The table lists the lattice parameter a and density of 8 crystals of space group F-43m that contain gold, calculated with PBE in VASP.

| crystal | a (Å) | density (g/cm³) |
|---|---|---|
| HoAuCl4 | 8.094 | 6.31 |
| AuBiCl4 | 8.239 | 6.50 |
| Al2Au | 6.099 | 7.30 |
| AuSbAs4 | 8.005 | 8.01 |
| Au2ReO4 | 7.790 | 9.05 |
| TaAuSb4 | 8.489 | 9.39 |
| AuW7 | 8.812 | 14.41 |
| HfAu4Sb | 7.858 | 14.89 |

Of all crystals listed, AuW7 has the largest lattice parameter a (8.812 Å), while Al2Au has the smallest lattice parameter a (6.099 Å). No consistent trend connects the density with the lattice parameter a in this table.